Crystals of space group Amm2 that contain nitrogen: formation energies

This page collects calculated formation energies for 15 crystals of space group Amm2 that contain nitrogen. The calculations used PBE+D3(BJ) as implemented in Quantum ESPRESSO 7.5. The column for mean atomic mass is taken from the formula of each crystal rather than calculated.

\begin{tabular}{lrr}
\hline
crystal & formation energy (eV/atom) & mean atomic mass (u) \\
\hline
Al3Ga3Sb2N4 & -0.2107 & 49.1 \\
GaB5Sb2N4 & 0.2168 & 35.3 \\
Al3B3Sb2N4 & -0.0962 & 34.4 \\
Al3Ga3P2N4 & -0.2969 & 34.0 \\
In2B4P3N3 & 0.1414 & 34.0 \\
Al2InBN4 & -0.1063 & 29.5 \\
Al2GaBN4 & -0.4900 & 23.8 \\
AlGa2B3N6 & -0.0671 & 23.6 \\
GaB5P3N3 & -0.0436 & 21.6 \\
B6SbN5 & -0.2872 & 21.4 \\
GaB5P2N4 & -0.2434 & 20.1 \\
B6AsN5 & -0.6040 & 17.5 \\
AlB2N3 & -0.6949 & 15.1 \\
B6PN5 & -0.7953 & 13.8 \\
AlB5N6 & -1.0188 & 13.8 \\
\hline
\end{tabular}

Of all entries, GaB5Sb2N4 reaches the highest formation energy with 0.2168 eV/atom, while AlB5N6 stays at −1.0188 eV/atom, the lowest value listed. There is a general tendency for the mean atomic mass to be higher in crystals where the formation energy is higher. The tendency does not hold for GaB5P3N3 and Al3Ga3P2N4. With a formation energy of −0.0436 eV/atom against −0.2969 eV/atom, GaB5P3N3 still has a mean atomic mass of 21.6 u, which is lower than the 34.0 u of Al3Ga3P2N4. The formation energy increases step by step down the group: B6PN5 −0.7953 eV/atom, B6AsN5 −0.6040 eV/atom, B6SbN5 −0.2872 eV/atom.